## Crystals of space group P4/mmm, calculated net spin moments per atom

Below are net spin moments per atom of 9 crystals of space group P4/mmm. We calculated them with VASP at the v2-sregTM level. The geometries come from an earlier relaxation with r2SCAN. The column for mean atomic mass comes from the formula alone.

| crystal | mean atomic mass (u) | net moment per atom (μB) |
|---|---|---|
| Mn4In5Ni | 85.3 | 1.4 |
| TiAlAg2 | 72.6 | 0.3 |
| Mn3GaCo4 | 58.8 | 1.5 |
| Mn4Al5Ni | 41.3 | 1.0 |
| ZrVN2 | 42.5 | 0.5 |
| Mn4Ga5Ni | 62.7 | 1.0 |
| Sr2TaFeO6 | 50.8 | 0.4 |
| TiAlCu2 | 50.5 | 0.2 |
| NiPt | 126.9 | 0.6 |

Knowing the net spin moment per atom tells little about the mean atomic mass here.